# Calculated defect formation energy and maximum gap near the Fermi level for point defects in crystals that contain tantalum

The table lists 7 point defects in crystals that contain tantalum together with their defect formation energy and maximum gap near the Fermi level. All values were calculated with PBEsol in ABINIT.

| crystal | crystal structure | defect | defect formation energy (eV) | max. gap near the Fermi level (eV) |
|---|---|---|---|---|
| LiTaO3 | R3c | H interstitial, cell of 41 atoms | 1.216 | 3.50 |
| Rb2KTaO8 | I-42m | Rb vacancy, cell of 23 atoms | 3.949 | 3.24 |
| Li2TaNbO6 | R-3 | Ta-on-Nb antisite, cell of 40 atoms | −0.661 | 2.87 |
| YTaO4 | P2/c | O vacancy (3-fold site), cell of 23 atoms | 6.671 | 2.81 |
| KLiTa2O6 | R3 | K interstitial, cell of 31 atoms | −0.360 | 2.49 |
| Sr2TaGaO6 | I4/m | O vacancy (6-fold site), cell of 29 atoms | 5.723 | 2.21 |
| TaNbO5 | Amm2 | Nb interstitial, +1% biaxial strain in the (001) plane, cell of 29 atoms | 1.374 | 1.38 |

Put the maximum gap near the Fermi level column next to the defect formation energy column and no pattern appears. In this set there is no clear link between them. The largest maximum gap near the Fermi level in this set belongs to the H interstitial in LiTaO3, and the smallest maximum gap near the Fermi level belongs to the Nb interstitial in TaNbO5. Their values are 3.50 eV and 1.38 eV. The defects have no charge. When atoms are added or removed, they are exchanged with the pure elements, and the energies are given on that basis.